The density and volume per atom below are computed values. We got them with PBE in VASP 6.6.1, for 10 crystals of space group P1 that contain bromine. The mean atomic mass is here for reference. It's fixed by the formula, not computed.

| crystal | density (g/cm³) | volume per atom (Å³) | mean atomic mass (u) |
|---|---|---|---|
| Be3Br | 2.9 | 15.4 | 26.7 |
| ScHBr2 | 3.1 | 27.3 | 51.4 |
| Mg2Br3 | 3.1 | 31.0 | 57.7 |
| SnH2Br2 | 2.9 | 32.6 | 56.1 |
| KPrBr4 | 4.0 | 35.0 | 83.3 |
| NaTbBr4 | 4.0 | 35.0 | 83.6 |
| TiBr3 | 3.4 | 35.2 | 71.9 |
| ZrBr3 | 3.6 | 38.4 | 82.7 |
| RbBr | 3.2 | 43.5 | 82.7 |
| TaBr5 | 3.4 | 47.1 | 96.7 |

Which crystal has the largest volume per atom? That's TaBr5, at 47.1 Å³. The smallest belongs to Be3Br, at 15.4 Å³. Put the volume per atom next to the mean atomic mass. Mostly, when one goes up, so does the other. But look at ZrBr3 and NaTbBr4. ZrBr3 has the larger volume per atom, 38.4 Å³ against 35.0 Å³. Yet its mean atomic mass is lower: 82.7 u against 83.6 u.